### Calculated density of states near the Fermi level and net spin moment per atom for crystals that contain platinum

This table covers 8 crystals that contain platinum. The columns give density of states near the Fermi level and net spin moment per atom, calculated with PBE using SIESTA. All structures come from an earlier relaxation with PBEsol. No calculation was needed for the mean atomic mass. The formula gives it.

```
crystal     structure  DOS within 0.2 eV of the Fermi level (states/eV per atom)  mean atomic mass (u)  net moment per atom (μB)
Fe5Ni4Pt       P4/mmm                                                       0.63                 70.91                      1.64
MnNi2Pt          R-3m                                                       1.28                 91.85                      1.15
FeNi2Pt2         Imm2                                                       1.07                112.68                      0.99
MnAl2FePt4       R-3m                                                       0.68                118.13                      0.94
FeNi2Pd2Pt         C2                                                       0.98                 96.86                      0.89
CoNi2Pt          P2/m                                                       1.28                 92.85                      0.85
CrPtTe4         P-3m1                                                       0.29                126.25                      0.46
Zr2FePt3         R-3m                                                       0.94                137.26                      0.34
```

Sorting by the mean atomic mass roughly sorts the crystals by the net spin moment per atom in reverse. The tendency does not hold for FeNi2Pt2 and CoNi2Pt. FeNi2Pt2 has a higher mean atomic mass (112.68 u vs. 92.85 u). Its net spin moment per atom is nonetheless larger (0.99 μB vs. 0.85 μB).